Using PBEsol as implemented in Quantum ESPRESSO, the lattice parameter a and band gap of 8 crystals of space group Cccm were calculated. The results are shown below. Unlike the other columns, the mean atomic mass comes from the formula alone and not from the calculations.

```
crystal    a (Å)  band gap (eV)  mean atomic mass (u)
SrIn2Se4    6.73            1.6                  90.4
YSc2InN4    6.52            0.7                  43.7
SrGa2Se4    6.24            1.7                  77.6
SrAl2Se4    6.19            3.0                  65.4
BeS2        5.37            1.0                  24.4
HfCoNiSi2   5.20            0.0                  70.5
Al4CuAu     5.04            0.0                  61.4
CuS         4.83            0.0                  47.8
```

The lattice parameter a ranges from 4.83 Å for CuS to 6.73 Å for SrIn2Se4. In general, the lattice parameter a tends to be larger where the band gap is larger, though not in every case. Not every pair follows the pattern. For SrAl2Se4 and SrIn2Se4, the band gaps are 3.0 eV and 1.6 eV, so SrAl2Se4 has the larger band gap, yet the lattice parameters a are 6.19 Å and 6.73 Å, and the lattice parameter a of SrAl2Se4 is the smaller one. The 3 crystals that contain selenium have a mean lattice parameter a of 6.39 Å, and the others one of 5.39 Å.

Band gaps calculated with PBEsol are usually smaller than measured ones.